The band gap and mean nearest-neighbour distance given below were computed for 8 crystals of space group C2/c at the r2SCAN level, with VASP 6.6.1 used for all runs.

| crystal | band gap (eV) | mean nearest-neighbour distance (Å) |
|---|---|---|
| Ag2Au | 0.00 | 2.90 |
| RhRu2 | 0.00 | 2.65 |
| CaPb2O5 | 0.80 | 2.11 |
| CaSn2O5 | 2.24 | 2.01 |
| VAg3O4 | 1.14 | 1.92 |
| CaGe2O5 | 3.36 | 1.84 |
| CaSi2O5 | 5.80 | 1.73 |
| Si2SnO6 | 4.10 | 1.66 |

The smallest mean nearest-neighbour distance is obtained for Si2SnO6 (1.66 Å) and the largest mean nearest-neighbour distance for Ag2Au (2.90 Å). A larger band gap mostly goes together with a smaller mean nearest-neighbour distance in this table. An exception is found for CaSn2O5 and VAg3O4: CaSn2O5 has the larger band gap of the two (2.24 eV against 1.14 eV), yet its mean nearest-neighbour distance is larger (2.01 Å against 1.92 Å).